We calculated the work function and surface energy of 16 films that contain copper with r2SCAN in GPAW 26.7.0, and the table collects the results.

| crystal | crystal structure | film | work function (eV) | surface energy (J/m²) |
|---|---|---|---|---|
| Cu2AsCl(11-20) | P3m1 | 10.0 Å | 5.314 | 0.0 |
| CuAgSn(001) | I4/mmm | 18.9 Å | 4.455 | 0.5 |
| BaCu2As2(101) | I4/mmm | 7.9 Å | 4.375 | 0.6 |
| Al3Cu2Ag(110) | P2/m | 7.1 Å | 4.452 | 0.8 |
| NiCuSb2(11-20) | P-3m1 | 8.1 Å | 4.605 | 0.8 |
| Al3Cu(111) | Cu3Au type | 4.5 Å | 4.312 | 0.9 |
| Cu2PdSn(010) | P2_1/m | 4.4 Å | 4.563 | 1.0 |
| Al3CuPt(11-20) | P3m1 | 8.4 Å | 4.732 | 1.3 |
| Al3NiCu(11-20) | P-3m1 | 6.1 Å | 4.795 | 1.5 |
| CuRhO2(11-20) | R-3m | 4.6 Å | 4.694 | 1.6 |
| LuCoCuP2(100) | I-4m2 | 5.6 Å | 4.341 | 1.6 |
| Al6CuRu2(100) | C2/m | 4.2 Å | 3.608 | 1.6 |
| AlNiCu(110) | I4mm | 4.1 Å | 4.688 | 1.6 |
| Al4CuRu(100) | I422 | 8.9 Å | 4.387 | 1.7 |
| TiAlCu2(110) | Heusler | 6.3 Å | 4.590 | 1.9 |
| TaAlCu2(110) | P4/mmm | 10.1 Å | 4.425 | 2.0 |

Cu2AsCl(11-20) has the largest work function in the table, 5.314 eV, and Al6CuRu2(100) the smallest, 3.608 eV. The work function does not follow the surface energy in any clear way here.